Table: maximum zone-centre phonon frequency without LO shift, shear modulus and Debye temperature of crystals of space group P6_3/mmc that contain nitrogen

This table collects calculated maximum zone-centre phonon frequency without LO shift, shear modulus and Debye temperature for 7 crystals of space group P6_3/mmc that contain nitrogen. The calculations used PET-OMAD-S and were carried out in UPET.

```
crystal  max. phonon at Γ, no LO shift (cm⁻¹)  shear modulus (GPa)  elastic Debye temperature (K)
Li3N                                   619.18                51.27                         883.44
Hf4AlN3                                557.57               113.86                         426.24
VZn3N3                                 847.15                42.98                         399.83
Hf2SN2                                 618.07                75.96                         382.31
AlW2N                                  616.95                95.03                         381.31
AlSn2N                                 199.62                23.66                         245.21
GaSn2N                                 186.01                20.51                         213.84
```

The maximum zone-centre phonon frequency without LO shift mostly increases along with the Debye temperature, with some exceptions. Compare Hf4AlN3 and Hf2SN2: the Debye temperature is 426.24 K for Hf4AlN3 and 382.31 K for Hf2SN2, so Hf4AlN3 has the higher Debye temperature. Its maximum zone-centre phonon frequency without LO shift is nevertheless lower, at 557.57 cm⁻¹ against 618.07 cm⁻¹.